# Screening of crystals of space group R-3 by minimum optical phonon frequency, maximum zone-centre phonon frequency without LO shift and volume per atom

This table brings together the minimum optical phonon frequency, maximum zone-centre phonon frequency without LO shift and volume per atom of 14 crystals of space group R-3. The numbers come from calculations with SevenNet-0 in SevenNet. One column, the mean atomic mass, is simply worked out from the formula rather than calculated.

| crystal | min. optical phonon at Γ (cm⁻¹) | max. phonon at Γ, no LO shift (cm⁻¹) | mean atomic mass (u) | volume per atom (Å³) |
|---|---|---|---|---|
| SnPb6Te7 | 37.39 | 97.98 | 161 | 35.059 |
| La3LuO6 | 65.78 | 540.78 | 69 | 17.272 |
| La2PtSnO6 | −41.52 | 492.56 | 69 | 13.939 |
| LaTaSn2O6 | −53.78 | 674.86 | 65 | 15.896 |
| Ba2LaRuO6 | 21.62 | 697.62 | 61 | 16.138 |
| GaInO3 | 121.34 | 608.39 | 47 | 11.595 |
| LiAuF6 | 89.31 | 571.65 | 40 | 13.357 |
| ScGaO3 | 158.34 | 634.79 | 33 | 10.986 |
| LaCuC2O6 | −29.02 | 1357.09 | 32 | 12.143 |
| Li2TaPO6 | 125.02 | 949.56 | 32 | 9.110 |
| NbSbH2O6 | −1576.10 | 1474.03 | 31 | 9.190 |
| Si | 105.72 | 335.84 | 28 | 18.211 |
| MnSiO3 | 140.41 | 760.18 | 26 | 9.880 |
| NaPF6 | 61.00 | 759.31 | 21 | 13.704 |

Among these crystals, SnPb6Te7 has the largest volume per atom, at 35.059 Å³, while Li2TaPO6 has the smallest volume per atom, at 9.110 Å³. Sorting the table by volume per atom shows that the maximum zone-centre phonon frequency without LO shift mostly goes the other way, so a larger volume per atom tends to go with a lower maximum zone-centre phonon frequency without LO shift. Compare Ba2LaRuO6 with LiAuF6: the volume per atom is larger for Ba2LaRuO6 (16.138 Å³ against 13.357 Å³), while the maximum zone-centre phonon frequency without LO shift is higher (697.62 cm⁻¹ against 571.65 cm⁻¹). NaPF6 does not follow the tendency either. Its volume per atom of 13.704 Å³ is larger than the 11.595 Å³ of GaInO3, while its maximum zone-centre phonon frequency without LO shift of 759.31 cm⁻¹ is higher than that of GaInO3, which is 608.39 cm⁻¹. Averaged over the 3 crystals that contain tin, the volume per atom is 21.631 Å³. For the others it is 12.871 Å³. Negative values in this table of phonon frequencies are imaginary frequencies, listed with a minus sign by convention. Where they appear, the structure is not stable as given.